### Crystals that contain tellurium: volume per atom, density and band gap

We look at 6 crystals that contain tellurium. Their volume per atom, density and band gap were calculated with revPBE. The code was Quantum ESPRESSO 7.5. The mean atomic mass is not a calculated result. It follows from the formula.

| crystal | structure | volume per atom (Å³) | density (g/cm³) | band gap (eV) | mean atomic mass (u) |
|---|---|---|---|---|---|
| Ba2ZnTeO6 | Fm-3m | 14.3 | 6.537 | 0.429 | 56.36 |
| CaTe | rock salt | 33.7 | 4.130 | 1.704 | 83.84 |
| LiInTe2 | I-42d | 35.1 | 4.459 | 1.387 | 94.24 |
| SrTe | rock salt | 39.1 | 4.571 | 1.910 | 107.61 |
| ZnCdHgTe3 | P3m1 | 35.3 | 5.963 | 0.000 | 126.86 |
| LuTe | rock salt | 27.9 | 8.994 | 0.000 | 151.28 |

Density and band gap tend to move in opposite directions. Where the density is higher, the band gap is usually smaller. Ba2ZnTeO6 and ZnCdHgTe3 are one exception. The density of Ba2ZnTeO6 is higher (6.537 g/cm³ against 5.963 g/cm³). But its band gap is larger (0.429 eV against 0.000 eV).